Calculations with MACE-MPA-0 in MACE gave the Young's modulus, transverse speed of sound and Poisson's ratio for 10 crystals of space group C2/m that contain calcium, which are tabulated below.

| crystal | Young's modulus (GPa) | transverse speed of sound (km/s) | Poisson's ratio |
|---|---|---|---|
| CaHfPd4P4 | 61.86 | 1.676 | 0.403 |
| Ca4CSI2 | 59.38 | 2.599 | 0.238 |
| CaMgSe2 | 38.92 | 2.115 | 0.343 |
| CaZnO2 | 135.53 | 3.349 | 0.296 |
| Ca4SeCI2 | 56.05 | 2.455 | 0.235 |
| Ca2LaTaO6 | 133.71 | 2.995 | 0.325 |
| CaHfRu4Ge4 | 105.56 | 2.127 | 0.357 |
| Ca2ScRuO6 | 165.07 | 3.801 | 0.316 |
| Ba2SrCa15 | 18.37 | 1.889 | 0.306 |
| BaSr2Ca15 | 18.80 | 1.957 | 0.305 |

The data showed a general tendency for the transverse speed of sound to be higher where the Young's modulus was higher. The comparison of CaHfPd4P4 with CaMgSe2 ran counter to this: a Young's modulus of 61.86 GPa against 38.92 GPa came with a transverse speed of sound of 1.676 km/s against 2.115 km/s, so the transverse speed of sound of CaHfPd4P4 was lower. The highest Young's modulus in the table was found for Ca2ScRuO6, at 165.07 GPa, and the lowest for Ba2SrCa15, at 18.37 GPa.